This entry records the formation energy and volume per atom of 12 crystals of space group R-3m. The values came from r2SCAN calculations run in the unnamed code.

```
crystal     formation energy (eV/atom)  volume per atom (Å³)
AlIn3N4                        -0.1936                 11.52
HfZn3Al3                       -0.1532                 17.87
HfZn3Ga3                       -0.1926                 17.71
InCu                            0.1781                 17.81
TaW3                           -0.0760                 16.30
Co3Pt2Si10                     -0.4188                 13.81
GeSn4Te5                       -0.2035                 31.13
K2Sn2O3                        -1.5885                 21.27
CaPd4O8                        -0.8305                 14.09
Hf3Sb2                         -0.3909                 24.09
HgPb3Se4                       -0.5267                 27.90
Li3Zn2                         -0.1645                 14.94
```

Comparing the formation energy with the volume per atom gave no clear pattern for this set. The formation energy ranged from -1.5885 eV/atom for K2Sn2O3 up to 0.1781 eV/atom for InCu.